Table of electron affinity and ionisation energy for films with (001) faces that contain oxygen

The values in the table are computed ones: the electron affinity and ionisation energy of 12 films with (001) faces that contain oxygen, from r2SCAN runs in the unnamed plane-wave code.

| crystal | crystal structure | film | electron affinity (eV) | ionisation energy (eV) |
|---|---|---|---|---|
| Mg4VO5(001) | I4/m | 8.5 Å | 1.4 | 1.853 |
| ZrO2(001) | Pnma | 9.7 Å | 1.9 | 6.392 |
| PbSeO3(001) | P2_1/m | 19.2 Å | 2.1 | 5.815 |
| GaBiO3(001) | Pcca | 19.8 Å | 2.5 | 4.860 |
| BaMoO4(001) | I4_1/a | 12.6 Å | 2.8 | 7.141 |
| MgSiO3(001) | C2/m | 11.1 Å | 2.9 | 6.323 |
| ZrTiO4(001) | P2/c | 5.1 Å | 2.9 | 6.413 |
| NbGaO4(001) | P2/c | 4.9 Å | 4.2 | 7.321 |
| Bi2SO2(001) | Pnnm | 5.7 Å | 4.6 | 5.013 |
| Ag2SeO4(001) | Fddd | 6.3 Å | 5.3 | 6.864 |
| Zn2CuAs2O8(001) | P-1 | 18.8 Å | 6.1 | 7.634 |
| Nb2Cu3O8(001) | P-1 | 11.5 Å | 6.7 | 7.553 |

- Crystals with a larger electron affinity tend to have a higher ionisation energy as well, though this is not a strict rule.
- Compare Bi2SO2(001) with BaMoO4(001). Although Bi2SO2(001) has a larger electron affinity (4.6 eV versus 2.8 eV), its ionisation energy is lower (5.013 eV versus 7.141 eV).
- Sorted from the largest electron affinity to the smallest electron affinity, the list starts with Nb2Cu3O8(001) at 6.7 eV and ends with Mg4VO5(001) at 1.4 eV.